**Density, minimum direct gap and volume per atom across crystals that contain bromine**

We ran vdW-DF-cx in SIESTA 5.4.2 on 13 crystals that contain bromine. What came out is the density, minimum direct gap and volume per atom you see in the table.

| crystal | structure | density (g/cm³) | minimum direct gap (eV) | volume per atom (Å³) |
|---|---|---|---|---|
| CdHgPBr | Pmm2 | 6.003 | 1.0 | 29.315 |
| LuSBr | Pmmn | 5.935 | 2.5 | 26.761 |
| CsInBrCl | P4mm | 4.695 | 2.9 | 32.105 |
| GaSBr | Pmmn | 4.484 | 1.4 | 22.430 |
| KInBrCl | P4mm | 3.891 | 2.9 | 28.729 |
| Cs3BrCl2 | Immm | 3.484 | 4.7 | 43.653 |
| CaBr2 | Pnnm | 3.432 | 4.5 | 32.243 |
| MgBr2 | P6_3/mmc | 3.168 | 2.5 | 32.171 |
| Mg2AsBr | R3m | 2.874 | 0.2 | 29.381 |
| K2HBrO | P2_1/m | 2.553 | 3.8 | 22.779 |
| K4Br2O | I4/mmm | 2.507 | 1.1 | 31.429 |
| CaH12Br2O6 | P321 | 2.391 | 4.4 | 10.184 |
| Mg2PBr | R3m | 2.372 | 0.5 | 27.919 |

In this set of crystals, the volume per atom and the minimum direct gap don't show a clear connection.